### Maximum atomic spin moment and density of states near the Fermi level of crystals that contain platinum

The table lists maximum atomic spin moment and density of states near the Fermi level for 10 crystals that contain platinum, calculated with WC in SIESTA 5.4.2. Relaxation of the structures was done earlier, with PBEsol. Mean atomic mass is taken from the formula alone.

| crystal | mean atomic mass (u) | max. spin moment of an atom (μB) | DOS within 0.2 eV of the Fermi level (states/eV per atom) |
|---|---|---|---|
| Ni6PdPt (P4/mmm) | 82 | 0.73 | 1.6 |
| CoNi6Pt (P4/mmm) | 76 | 1.79 | 1.4 |
| Co2Ni2Pt3Ru (P4mm) | 115 | 1.84 | 1.2 |
| Mn2FePt (F-43m) | 90 | 2.95 | 1.1 |
| Fe3Pt (Cu3Au type) | 91 | 2.68 | 1.1 |
| Mn2Fe2Ni3Pt (Amm2) | 74 | 3.09 | 0.9 |
| Co3Pt2Re3 (Amm2) | 141 | 1.36 | 0.9 |
| FeCoPt2 (I-4m2) | 126 | 2.98 | 0.9 |
| Fe3Co2Pt (P4/mmm) | 80 | 2.82 | 0.7 |
| MnPt2Sb (Heusler) | 142 | 3.92 | 0.5 |

Crystals with a higher density of states near the Fermi level mostly have a smaller maximum atomic spin moment, with some exceptions. Compare Mn2FePt and Co3Pt2Re3. Mn2FePt has a higher density of states near the Fermi level (1.1 states/eV per atom vs 0.9 states/eV per atom), but its maximum atomic spin moment is larger: 2.95 μB vs 1.36 μB.

Mn2Fe2Ni3Pt and Fe3Co2Pt give another counterexample. The density of states near the Fermi level of Mn2Fe2Ni3Pt, 0.9 states/eV per atom, is higher than the 0.7 states/eV per atom of Fe3Co2Pt, while the maximum atomic spin moment of Mn2Fe2Ni3Pt, 3.09 μB, is larger than the 2.82 μB of Fe3Co2Pt. Density of states near the Fermi level averages 1.3 states/eV per atom over the 4 crystals that contain nickel and 0.9 states/eV per atom over the remaining ones. Ni6PdPt has the highest density of states near the Fermi level at 1.6 states/eV per atom. MnPt2Sb has the lowest density of states near the Fermi level at 0.5 states/eV per atom.